We calculated the density, band gap and mean nearest-neighbour distance of 14 crystals that contain silicon with r2SCAN in VASP 6.6.1, and the results are listed below.

```
crystal            density (g/cm³)  band gap (eV)  mean nearest-neighbour distance (Å)
SiGe5SnC5 (Pm)                 5.6           0.00                                1.938
Si3Ge3Sn4 (Imm2)               4.9           0.00                                2.547
NbWSi4 (I4_1/amd)              7.7           0.00                                2.649
Ta3Si5 (P4/mmm)                9.5           0.00                                2.720
Hf2WMoSi8 (Cmm2)               8.1           0.00                                2.620
Ta6SiSn (Pm-3)                14.5           0.00                                2.644
Cu2HgSiTe3Se (P1)              6.4           0.48                                2.495
CdSiSb2 (I-42d)                5.2           0.54                                2.655
SiGe5 (P3m1)                   4.9           0.64                                2.426
Si5Ge3 (P-43m)                 3.5           0.70                                2.377
CdSiP2 (P-4m2)                 4.0           0.74                                2.348
Si5Ge (Pmma)                   2.9           0.76                                2.359
CdSiAsP (Cc)                   4.5           1.47                                2.360
HfSi2PbO8 (P3)                 3.8           2.33                                1.678
```

- The 3 crystals that contain tin have a mean band gap of 0.00 eV. The others average 0.70 eV.
- A larger band gap mostly goes with a lower density in this table, although the trend is not strict.
- Cu2HgSiTe3Se goes against this: its band gap is larger than that of Si3Ge3Sn4 (0.48 eV against 0.00 eV), yet its density is higher (6.4 g/cm³ against 4.9 g/cm³).